### Crystals of space group C2/m that contain oxygen: volume per atom, maximum atomic spin moment and density

Calculated with PBEsol in the unnamed plane-wave code, the volume per atom, maximum atomic spin moment and density of 8 crystals of space group C2/m that contain oxygen are summarized in the following table.

```json
[
  {"crystal": "BaMoP2O8", "volume per atom (Å³)": 14.18, "max. spin moment of an atom (μB)": 1.032, "density (g/cm³)": 4.1},
  {"crystal": "Sr4RuSbO8", "volume per atom (Å³)": 14.05, "max. spin moment of an atom (μB)": 0.270, "density (g/cm³)": 5.9},
  {"crystal": "CoH4Cl2O2", "volume per atom (Å³)": 12.56, "max. spin moment of an atom (μB)": 2.384, "density (g/cm³)": 2.4},
  {"crystal": "Mn2P2O7", "volume per atom (Å³)": 11.37, "max. spin moment of an atom (μB)": 4.107, "density (g/cm³)": 3.8},
  {"crystal": "Ca2Mn3O8", "volume per atom (Å³)": 11.32, "max. spin moment of an atom (μB)": 2.423, "density (g/cm³)": 4.2},
  {"crystal": "Na2IrO3", "volume per atom (Å³)": 11.25, "max. spin moment of an atom (μB)": 0.438, "density (g/cm³)": 7.0},
  {"crystal": "Mg2VO3", "volume per atom (Å³)": 9.32, "max. spin moment of an atom (μB)": 1.998, "density (g/cm³)": 4.4},
  {"crystal": "Mg5Cu2O7", "volume per atom (Å³)": 9.29, "max. spin moment of an atom (μB)": 0.376, "density (g/cm³)": 4.6}
]
```

The maximum atomic spin moment ranges from 0.270 μB for Sr4RuSbO8 to 4.107 μB for Mn2P2O7. There is a clear tendency for the maximum atomic spin moment to be smaller in crystals whose density is higher. Exceptions do occur. Mn2P2O7 has a higher density than CoH4Cl2O2 (3.8 g/cm³ against 2.4 g/cm³), yet its maximum atomic spin moment is larger (4.107 μB against 2.384 μB).